### The formation energy, mean nearest-neighbour distance and density of crystals that contain titanium

This section turns to 14 crystals that contain titanium, whose formation energy, mean nearest-neighbour distance and density were computed with MACE-MPA-0 as implemented in MACE and are listed in the table that follows.

| crystal | formation energy (eV/atom) | mean nearest-neighbour distance (Å) | density (g/cm³) |
|---|---|---|---|
| TiS2 (Pbcn) | −1.16 | 2.33 | 3.2 |
| YSc2TiO6 (R32) | −3.33 | 2.02 | 4.4 |
| Ti2C (R-3m) | −0.69 | 2.11 | 4.5 |
| TiGeO4 (P-42_1m) | −2.45 | 1.92 | 5.0 |
| ZrHfTi2O8 (C222) | −3.39 | 2.01 | 5.2 |
| Ti2SeS (Pmc2_1) | −1.23 | 2.48 | 5.2 |
| Zr2HfTiSe8 (C222) | −1.11 | 2.61 | 5.4 |
| Ba2Ca2HfTi3O12 (P-4) | −3.28 | 2.12 | 5.6 |
| Ti2Sn3O10 (P-42_1m) | −2.35 | 2.01 | 5.7 |
| LiTi4CuAg2 (P4mm) | −0.05 | 2.75 | 5.9 |
| Zr2TiTaO8 (C2/m) | −3.25 | 2.03 | 6.0 |
| TiCdNi (P-62m) | −0.09 | 2.66 | 7.7 |
| Ti2RuOs (Heusler) | −0.74 | 2.67 | 10.9 |
| TiTa3 (R-3m) | 0.04 | 2.85 | 13.7 |

There is a general tendency for the formation energy to increase along with the mean nearest-neighbour distance: a larger mean nearest-neighbour distance usually goes together with a higher formation energy. An exception can be seen in YSc2TiO6 compared with TiGeO4, since YSc2TiO6 has a larger mean nearest-neighbour distance (2.02 Å as opposed to 1.92 Å) but a lower formation energy (−3.33 eV/atom as opposed to −2.45 eV/atom). Another case runs against the trend. Although the mean nearest-neighbour distance of Ti2SeS is larger than that of Ti2C (2.48 Å versus 2.11 Å), the formation energy of Ti2SeS is lower, at −1.23 eV/atom compared with −0.69 eV/atom. For the 6 crystals that contain oxygen, the formation energy averages −3.01 eV/atom, whereas for the remaining crystals it averages −0.63 eV/atom.